Calculated volume per atom and density of crystals of three elements

We calculate the volume per atom and density of 16 crystals of three elements with WC, using SIESTA, and collect the values in the table below. The calculations do not produce the mean atomic mass. It comes directly from the chemical formula.

```json
[
  {"crystal": "InAg2Au (Heusler)", "volume per atom (Å³)": 17.954, "density (g/cm³)": 12.20, "mean atomic mass (u)": 131.9},
  {"crystal": "Au2O3F (R-3m)", "volume per atom (Å³)": 15.859, "density (g/cm³)": 8.04, "mean atomic mass (u)": 76.8},
  {"crystal": "Hg2SeS (P-4m2)", "volume per atom (Å³)": 27.858, "density (g/cm³)": 7.63, "mean atomic mass (u)": 128.1},
  {"crystal": "InAgO2 (P6_3/mmc)", "volume per atom (Å³)": 14.927, "density (g/cm³)": 7.08, "mean atomic mass (u)": 63.7},
  {"crystal": "La5ScO9 (R3)", "volume per atom (Å³)": 15.600, "density (g/cm³)": 6.27, "mean atomic mass (u)": 58.9},
  {"crystal": "LaIO (P4/nmm)", "volume per atom (Å³)": 25.544, "density (g/cm³)": 6.11, "mean atomic mass (u)": 93.9},
  {"crystal": "Cs2PtI6 (Fm-3m)", "volume per atom (Å³)": 37.912, "density (g/cm³)": 5.95, "mean atomic mass (u)": 135.8},
  {"crystal": "SbAsO4 (I4_1/a)", "volume per atom (Å³)": 12.348, "density (g/cm³)": 5.84, "mean atomic mass (u)": 43.4},
  {"crystal": "TiNbB4 (P6/mmm)", "volume per atom (Å³)": 8.816, "density (g/cm³)": 5.78, "mean atomic mass (u)": 30.7},
  {"crystal": "LiAg2Br3 (Cmmm)", "volume per atom (Å³)": 22.712, "density (g/cm³)": 5.63, "mean atomic mass (u)": 77.1},
  {"crystal": "Nb3VO8 (C222)", "volume per atom (Å³)": 11.332, "density (g/cm³)": 5.59, "mean atomic mass (u)": 38.1},
  {"crystal": "Ta3NbO10 (Amm2)", "volume per atom (Å³)": 17.156, "density (g/cm³)": 5.50, "mean atomic mass (u)": 56.8},
  {"crystal": "MgSnN2 (P-6m2)", "volume per atom (Å³)": 13.382, "density (g/cm³)": 5.31, "mean atomic mass (u)": 42.8},
  {"crystal": "YAl3O6 (R3)", "volume per atom (Å³)": 9.680, "density (g/cm³)": 4.56, "mean atomic mass (u)": 26.6},
  {"crystal": "CaLiGa (P-6m2)", "volume per atom (Å³)": 22.446, "density (g/cm³)": 2.88, "mean atomic mass (u)": 38.9},
  {"crystal": "Ti3GeO8 (P3m1)", "volume per atom (Å³)": 23.585, "density (g/cm³)": 2.02, "mean atomic mass (u)": 28.7}
]
```

Crystals with a larger volume per atom mostly have a higher mean atomic mass as well. The tendency does not hold between Ti3GeO8 and InAgO2: the volume per atom is 23.585 Å³ for Ti3GeO8 and 14.927 Å³ for InAgO2, but the mean atomic mass is 28.7 u for Ti3GeO8 and 63.7 u for InAgO2, so Ti3GeO8 has the lower mean atomic mass. The 3 crystals that contain niobium have a mean volume per atom of 12.435 Å³, the others a mean of 19.985 Å³. Cs2PtI6 has the largest volume per atom in the table, at 37.912 Å³, and TiNbB4 the smallest, at 8.816 Å³.